### Films with (110) faces compared by band gap, ionisation energy and electron affinity

Collected here are 7 films with (110) faces together with their band gap, ionisation energy and electron affinity, as calculated in VASP with r2SCAN. All structures had been relaxed with PBEsol before the properties were calculated with a different method.

| crystal | crystal structure | film | band gap (eV) | ionisation energy (eV) | electron affinity (eV) |
|---|---|---|---|---|---|
| NaLiCl2(110) | P4/mmm | 8.1 Å | 6.18 | 7.06 | 0.9 |
| La2YCu3O6(110) | C2/m | 10.8 Å | 2.59 | 3.93 | 1.3 |
| C(110) | diamond | 7.5 Å, H-capped | 2.58 | 3.23 | 0.7 |
| SiC(110) | zinc blende | 15.4 Å, H-capped | 2.05 | 5.28 | 3.2 |
| GaCuTe2(110) | I-42d | 8.5 Å | 1.03 | 4.88 | 3.9 |
| InAs(110) | – | 13 Å, As at the surface | 0.91 | 5.09 | 4.2 |
| Si(110) | Ia-3 | 9.3 Å, H-capped | 0.59 | 4.63 | 4.0 |

On the whole, the electron affinity is smaller where the band gap is larger, although the rule is not strict. NaLiCl2(110) and C(110) provide a counterexample. The band gap of NaLiCl2(110) is larger (6.18 eV against 2.58 eV), but the electron affinity of NaLiCl2(110) is larger (0.9 eV against 0.7 eV). Of the crystals in the table, InAs(110) has the largest electron affinity, at 4.2 eV, while C(110) has the smallest, at 0.7 eV.